The table lists the elastic constant C44 and maximum zone-centre phonon frequency without LO shift of 15 crystals of two elements. All values were calculated with PBEsol in GPAW 26.7.0.

```
crystal    structure  C44 (GPa)  max. phonon at Γ, no LO shift (cm⁻¹)
In4Pt          Im-3m      39.76                                   202
ScSb       rock salt      23.20                                   222
AlN         wurtzite     109.42                                   713
GaRu       CsCl type     124.00                                   223
SnC         wurtzite      75.47                                   641
SnBi       rock salt      12.11                                    83
LiMg       CsCl type      29.22                                   325
HfO2          rutile     102.06                                   797
WP            I4_1md     115.17                                   451
CuI      zinc blende      22.71                                   145
AuPt3     Cu3Au type      80.79                                   186
ZnSe       rock salt      37.29                                    86
Si2Ge          P-3m1      52.25                                   489
SiGe        P6_3/mmc      46.58                                   472
LuTe       rock salt       2.94                                   153
```

The highest maximum zone-centre phonon frequency without LO shift belongs to HfO2, at 797 cm⁻¹. The lowest maximum zone-centre phonon frequency without LO shift belongs to SnBi, at 83 cm⁻¹. The maximum zone-centre phonon frequency without LO shift and the elastic constant C44 tend to rise together. A higher maximum zone-centre phonon frequency without LO shift usually comes with a higher elastic constant C44. An exception: SnC has a higher maximum zone-centre phonon frequency without LO shift than GaRu (641 cm⁻¹ against 223 cm⁻¹). Its elastic constant C44 is lower all the same (75.47 GPa against 124.00 GPa). Same maximum zone-centre phonon frequency without LO shift, nearly: 222 cm⁻¹ for ScSb, 223 cm⁻¹ for GaRu. The elastic constant C44, however, is 23.20 GPa and 124.00 GPa.